Crystals that contain mercury: mean nearest-neighbour distance and formation energy

The table below lists the mean nearest-neighbour distance and formation energy of 10 crystals that contain mercury, calculated with PBEsol in VASP 6.6.1.

| crystal | structure | mean nearest-neighbour distance (Å) | formation energy (eV/atom) |
|---|---|---|---|
| Rb2HgWF6 | Fm-3m | 2.3501 | -2.154 |
| MgHgO2 | R-3m | 2.0196 | -1.595 |
| Mg7HgTe2Se6 | Amm2 | 2.6024 | -0.976 |
| Mg5Hg2TeS6 | R3m | 2.4887 | -0.946 |
| Cd5HgSe6 | P31m | 2.6383 | -0.496 |
| HgCdSe2 | Cm | 2.6454 | -0.372 |
| CdHg3S4 | Cm | 2.5388 | -0.283 |
| MgAgHgSn | F-43m | 3.0155 | -0.049 |
| Hg3Se2 | P-42_1m | 2.7124 | -0.008 |
| NiHg3 | Cu3Au type | 2.9494 | 0.239 |

Of the crystals in the table, NiHg3 has the highest formation energy (0.239 eV/atom) and Rb2HgWF6 the lowest (-2.154 eV/atom). The formation energy and the mean nearest-neighbour distance tend to increase together: crystals with a higher formation energy mostly show a larger mean nearest-neighbour distance. The tendency does not hold for CdHg3S4 and Cd5HgSe6. The formation energy is -0.283 eV/atom for CdHg3S4 and -0.496 eV/atom for Cd5HgSe6, but the mean nearest-neighbour distance of CdHg3S4, 2.5388 Å, is smaller than the 2.6383 Å of Cd5HgSe6.